## Gap between filled and empty levels, distance to the site's neighbours and change in volume per atom of point defects in crystals that contain nitrogen

The gap between filled and empty levels, distance to the site's neighbours and change in volume per atom shown for the following 8 point defects in crystals that contain nitrogen were obtained by calculation, with HSE06 as the method and the unnamed code as the code.

```
crystal,crystal structure,defect,gap between filled and empty levels (eV),mean distance to neighbours (Å),change in volume (%)
SiN2,Pa-3,"Sn-doped, cell of 48 atoms",6.3,2.06,2.9
MgSiN2,Pna2_1,"As-doped, cell of 32 atoms",4.1,2.20,5.3
Zn2PN3,Cmc2_1,25% Sb,3.2,1.95,5.8
Si3N4,P6_3/m,4.17% Nb,2.0,1.97,1.8
GaN,zinc blende,"Se-doped, cell of 32 atoms",1.4,2.19,2.3
InN,wurtzite,6.25% Mn,0.5,2.02,-1.5
CdCN2,R-3m,"Al-doped, cell of 32 atoms",0.0,2.04,-2.9
Zn3N2,Ia-3,"O-doped, cell of 40 atoms",0.0,2.21,1.1
```

Of all entries, Al-doped CdCN2 shows the smallest change in volume per atom, −2.9 %, while Zn2PN3 with 25% Sb shows the largest, 5.8 %. In most cases, a crystal whose gap between filled and empty levels is larger also has a larger change in volume per atom. The trend does not hold for Sn-doped SiN2 and Zn2PN3 with 25% Sb. Although Sn-doped SiN2 has a larger gap between filled and empty levels (6.3 eV versus 3.2 eV), its change in volume per atom is smaller, at 2.9 % compared with 5.8 %.